### Bulk modulus, density and mean nearest-neighbour distance of crystals of space group C2/m that contain bismuth

This table gives calculated values of the bulk modulus, density and mean nearest-neighbour distance for 15 crystals of space group C2/m that contain bismuth. The calculations used SevenNet-0 as implemented in SevenNet 0.13.0. Unlike the other columns, the mean atomic mass is not calculated but taken from the formula of each crystal.

| crystal | bulk modulus (GPa) | density (g/cm³) | mean atomic mass (u) | mean nearest-neighbour distance (Å) |
|---|---|---|---|---|
| Y4NbBi2SbS14 | 64 | 4.430 | 65.3 | 2.6187 |
| Li3Al2Bi2 | 16 | 4.983 | 70.4 | 2.7872 |
| Ba2Na4SrCaBi4 | 22 | 5.364 | 110.9 | 3.2561 |
| Sc6InBiN8 | 206 | 6.016 | 44.1 | 2.2367 |
| CaYbMg4Bi4 | 28 | 6.177 | 114.6 | 3.0248 |
| SrYbMg4Bi4 | 29 | 6.230 | 119.4 | 3.0358 |
| BaYbMg4Bi4 | 29 | 6.257 | 124.4 | 3.0436 |
| Ba2SrCaCu4Bi4 | 38 | 7.128 | 124.4 | 2.9674 |
| Ba2SrCaAg4Bi4 | 33 | 7.308 | 139.1 | 3.0726 |
| Bi4SbIO4 | 33 | 8.725 | 114.9 | 2.5072 |
| Bi4PBrO4 | 67 | 8.841 | 101.1 | 2.4661 |
| Bi4PIO4 | 51 | 8.882 | 105.8 | 2.4649 |
| Bi4AsIO4 | 41 | 8.896 | 110.2 | 2.4763 |
| In2Pd3Bi2 | 79 | 10.151 | 138.1 | 2.7999 |
| NiBi2 | 50 | 11.020 | 158.9 | 2.7223 |

Among these crystals, the bulk modulus is highest for Sc6InBiN8 and lowest for Li3Al2Bi2, at 206 GPa and 16 GPa respectively. The mean nearest-neighbour distance and the bulk modulus broadly move in opposite directions: where the mean nearest-neighbour distance is larger, the bulk modulus is mostly lower.

Ba2SrCaAg4Bi4 and Li3Al2Bi2 go against this tendency. The mean nearest-neighbour distance of Ba2SrCaAg4Bi4 is larger (3.0726 Å against 2.7872 Å), while its bulk modulus is higher: 33 GPa against 16 GPa. In2Pd3Bi2 is another exception: it has the larger mean nearest-neighbour distance (2.7999 Å against 2.4763 Å for Bi4AsIO4), yet its bulk modulus is higher, at 79 GPa compared with 41 GPa.